# Band gaps of crystals of space group P4/nmm

For 10 crystals of space group P4/nmm, band gaps were calculated with WC, using Quantum ESPRESSO. Atomic positions and cells were first relaxed with PBEsol. The mean atomic mass is not a calculated result. It follows from the formula.

| crystal | mean atomic mass (u) | band gap (eV) |
|---|---|---|
| HgSnSe | 133 | 0.000 |
| TaRe | 184 | 0.000 |
| TaNb | 137 | 0.000 |
| TaW | 182 | 0.000 |
| TaMo | 138 | 0.000 |
| LaCuSO | 63 | 1.568 |
| Na2InH4ClO4 | 22 | 3.380 |
| BaIF | 94 | 3.732 |
| BaBrF | 79 | 4.652 |
| BaClF | 64 | 5.221 |

A lower mean atomic mass is mostly found in crystals whose band gap is larger. BaIF does not fit this trend. Its band gap is larger than that of LaCuSO (3.732 eV against 1.568 eV), yet its mean atomic mass is higher (94 u against 63 u). Going down the group, the band gap decreases at every step: BaClF 5.221 eV, BaBrF 4.652 eV, BaIF 3.732 eV.